The table below lists the density of states near the Fermi level and volume per atom of 15 crystals of space group P6/mmm, calculated with PBEsol in VASP. The mean atomic mass is not a result of the calculations. It follows directly from the chemical formula.

| crystal | mean atomic mass (u) | DOS within 0.2 eV of the Fermi level (states/eV per atom) | volume per atom (Å³) |
|---|---|---|---|
| KC8 | 15.02 | 0.224 | 12.415 |
| NiC6 | 18.68 | 0.064 | 8.152 |
| RbC8 | 20.17 | 0.239 | 13.287 |
| VAl2 | 34.97 | 0.931 | 14.420 |
| NbAl2 | 48.96 | 0.582 | 16.015 |
| MgCu2 | 50.47 | 0.337 | 14.019 |
| Mn3ZnGe2 | 62.58 | 1.009 | 14.429 |
| NaRu3Si2 | 63.73 | 1.008 | 15.799 |
| TaAl2 | 78.30 | 0.638 | 15.959 |
| LuRh3B2 | 84.22 | 0.376 | 12.682 |
| In2Ni3Sn | 87.40 | 0.556 | 16.736 |
| SrGa2Ag3 | 91.78 | 0.493 | 20.239 |
| LuOs3B2 | 127.88 | 0.501 | 13.007 |
| InBi2 | 177.59 | 0.506 | 30.006 |
| Hf | 178.49 | 0.818 | 21.304 |

The largest volume per atom in the table belongs to InBi2, with 30.006 Å³. The smallest belongs to NiC6, with 8.152 Å³. The mean atomic mass and the volume per atom tend to rise together: where the mean atomic mass is higher, the volume per atom is usually larger too. An exception: LuOs3B2 has a higher mean atomic mass than NbAl2 (127.88 u and 48.96 u), but the volume per atom of LuOs3B2, 13.007 Å³, is smaller than that of NbAl2, 16.015 Å³. Likewise, LuRh3B2 has a higher mean atomic mass than VAl2, 84.22 u against 34.97 u, while the volume per atom of LuRh3B2 is smaller than that of VAl2, 12.682 Å³ against 14.420 Å³.